For 12 crystals of space group P3m1, the elastic constant C11 and transverse speed of sound given here were obtained from PET-MAD-S 1.6+D3(BJ) calculations carried out with UPET 0.3.1.

\begin{tabular}{lrr}
\hline
crystal & C11 (GPa) & transverse speed of sound (km/s) \\
\hline
GaAlP2 & 154 & 3.9 \\
Ga3SbAsP & 119 & 2.7 \\
AlTlAsP & 105 & 2.3 \\
GaInAsN & 144 & 2.6 \\
Ga7InSb8 & 92 & 2.3 \\
Ga3As2P & 137 & 3.0 \\
AlGa2Sb3 & 95 & 2.3 \\
Al3As2P & 138 & 3.6 \\
MgCdHgS3 & 80 & 1.7 \\
ScGaInN3 & 403 & 4.0 \\
Al2InAsP2 & 130 & 3.2 \\
MgZnHgS3 & 90 & 2.0 \\
\hline
\end{tabular}

The transverse speed of sound ranges from 1.7 km/s for MgCdHgS3 up to 4.0 km/s for ScGaInN3. The transverse speed of sound and the elastic constant C11 tend to rise together: where the transverse speed of sound is higher, the elastic constant C11 is mostly higher too. Al2InAsP2 and GaInAsN go against this: Al2InAsP2 has the higher transverse speed of sound of the two (3.2 km/s against 2.6 km/s), yet its elastic constant C11 is lower (130 GPa against 144 GPa).